Tabulated net spin moments per atom for crystals of space group P4/mmm

Here we turn to 10 crystals of space group P4/mmm. Their net spin moments per atom, as listed in the table, come from calculations with revPBE performed in SIESTA 5.4.2. Relaxation of the crystal structures had been carried out with PBE before the present calculations. The column for mean atomic mass stands apart from the others, being derived from the formula rather than calculated.

| crystal | mean atomic mass (u) | net moment per atom (μB) |
|---|---|---|
| MnFeNi6 | 57.87 | 1.255 |
| MnNi6Pd | 64.19 | 0.931 |
| MnFe2CoNi8 | 57.93 | 1.311 |
| Mn2FeSnC | 59.29 | 0.826 |
| FeRe2SnC | 111.80 | 0.306 |
| Ba2MnNiO6 | 48.43 | 0.425 |
| Fe2CoNi8Pd | 62.22 | 1.095 |
| Ba2MnCrO6 | 47.76 | 0.500 |
| SrCaFe2O6 | 33.54 | 0.729 |
| CoCu6Pt | 79.41 | 0.191 |

No crystal in the table exceeds MnFe2CoNi8 in net spin moment per atom (1.311 μB), and none falls below CoCu6Pt (0.191 μB). No clear relation between net spin moment per atom and mean atomic mass emerges from this table. Taken together, the 5 crystals that contain nickel reach a mean net spin moment per atom of 1.003 μB. For the remaining crystals the mean is 0.510 μB. Whether every crystal listed here can actually be made is not something such calculations reveal, and some are known only on paper.